Listed here are bulk modulus and band gap for 8 crystals that contain potassium. The values were obtained from calculations with r2SCAN in VASP 6.6.1. The mean atomic mass is derived from the chemical formula rather than from the calculations.

```
crystal,structure,bulk modulus (GPa),mean atomic mass (u),band gap (eV)
K4CdAs2,R-3m,16.28,60,0.98
K4ICl3,Pm-3m,16.47,49,5.22
K2PtCl6,Fm-3m,18.15,54,2.02
KClO3,R3m,20.88,25,5.59
Rb2KScF6,Fm-3m,40.11,37,7.42
KHfPBr2,P-6m2,42.29,82,0.62
KAs2,cubic Laves,47.20,63,0.00
KMgF3,cubic perovskite,80.79,24,8.34
```

At the top of the range in band gap stands KMgF3 with 8.34 eV. At the bottom stands KAs2 with 0.00 eV. Crystals with a larger band gap mostly have a lower mean atomic mass. Not all crystals follow this pattern. For Rb2KScF6, the band gap is 7.42 eV and thus larger than the 5.59 eV of KClO3, while the mean atomic mass of Rb2KScF6 (37 u) is higher than that of KClO3 (25 u).